# Calculated band gap and formation energy for crystals of space group I-4m2 that contain sulfur

Below are band gap and formation energy for 16 crystals of space group I-4m2 that contain sulfur. They come from calculations with r2SCAN, carried out in VASP 6.6.1.

```
crystal     band gap (eV)  formation energy (eV/atom)
Be2Cd3TeS4            0.8                       −0.76
TlAgS2                0.0                        0.05
Mg3Hg2S5              1.4                       −1.06
Sc2GeTe2S2            0.3                       −1.14
Ga2CuSbS2             0.0                       −0.43
GeSb2Te2S2            0.0                        0.02
Mg3Se2S               3.5                       −1.53
In2GeS4               0.0                       −0.46
In2GeTe2S2            0.0                       −0.24
GeBi2S4               0.0                       −0.24
Pb5TeSe2S2            0.5                       −0.42
CdHgSeS               0.2                       −0.49
GeAs2Te2S2            0.0                        0.13
ZnCd2Se2S             1.3                       −0.79
Ga2CuPS2              0.8                       −0.64
Ga2CuAsS2             0.4                       −0.59
```

The formation energy is highest for GeAs2Te2S2, with 0.13 eV/atom, and lowest for Mg3Se2S, with −1.53 eV/atom. In most pairs of crystals, the one with the higher formation energy has the smaller band gap. For Ga2CuPS2 and Sc2GeTe2S2 the order is different: Ga2CuPS2 has the higher formation energy (−0.64 eV/atom versus −1.14 eV/atom), while its band gap (0.8 eV) is larger than that of Sc2GeTe2S2 (0.3 eV). For Ga2CuPS2 −0.64 eV/atom, Ga2CuAsS2 −0.59 eV/atom, Ga2CuSbS2 −0.43 eV/atom, only one element changes, moving down a group, and the formation energy rises throughout.